Maximum zone-centre phonon frequency without LO shift and lattice parameter a computed for a set of crystals of space group Fm-3m

This table collects calculated maximum zone-centre phonon frequency without LO shift and lattice parameter a for 6 crystals of space group Fm-3m, obtained with MEAM in LAMMPS. The mean atomic mass is given by the composition and needs no calculation.

| crystal | max. phonon at Γ, no LO shift (cm⁻¹) | mean atomic mass (u) | a (Å) |
|---|---|---|---|
| AlFe3 | 339 | 48.63 | 5.7582 |
| Ni3Pd | 276 | 70.62 | 5.7791 |
| FeCoNi6 | 305 | 58.37 | 7.0863 |
| MnFeCo6 | 304 | 58.05 | 7.1136 |
| MnFeNi6 | 312 | 57.87 | 7.1185 |
| CoPt7 | 198 | 178.06 | 7.7789 |

Of all entries, AlFe3 has the highest maximum zone-centre phonon frequency without LO shift (339 cm⁻¹) and CoPt7 the lowest maximum zone-centre phonon frequency without LO shift (198 cm⁻¹). Most crystals with a higher maximum zone-centre phonon frequency without LO shift show a lower mean atomic mass. The tendency does not hold for FeCoNi6 and MnFeCo6. Although FeCoNi6 has a higher maximum zone-centre phonon frequency without LO shift, 305 cm⁻¹ against 304 cm⁻¹, its mean atomic mass of 58.37 u is higher than the 58.05 u of MnFeCo6.